Computed formation energy and volume per atom for a set of crystals that contain thallium

The table lists 11 crystals that contain thallium with their formation energy and volume per atom, calculated with SevenNet-l3i5 in SevenNet. The mean atomic mass requires no calculation beyond the formula.

| crystal | structure | formation energy (eV/atom) | volume per atom (Å³) | mean atomic mass (u) |
|---|---|---|---|---|
| TlBi | zinc blende | 0.175 | 44.284 | 207 |
| KTlI2 | P-3m1 | −1.182 | 45.650 | 124 |
| InTlAs2 | P-4m2 | −0.052 | 30.860 | 117 |
| Tl3IrF6 | Fm-3m | −1.660 | 20.240 | 92 |
| Cs2TlBiCl6 | Fm-3m | −1.487 | 38.797 | 89 |
| Tl3SeO4F | I4/mcm | −1.030 | 19.892 | 86 |
| Tl3RuF6 | Fm-3m | −1.741 | 20.344 | 83 |
| ScTl3F6 | Fm-3m | −2.689 | 20.676 | 77 |
| TlAg2AsO4 | I-42m | −0.770 | 16.812 | 70 |
| GaTlCu2S4 | I-4 | −0.405 | 20.968 | 66 |
| AlTlH4 | I4/mcm | 0.125 | 12.688 | 39 |

The largest volume per atom in the table is found for KTlI2 (45.650 Å³), the smallest for AlTlH4 (12.688 Å³). The volume per atom and the mean atomic mass tend to increase together. An exception is GaTlCu2S4: its volume per atom is larger than that of Tl3SeO4F (20.968 Å³ against 19.892 Å³), yet its mean atomic mass is lower (66 u against 86 u).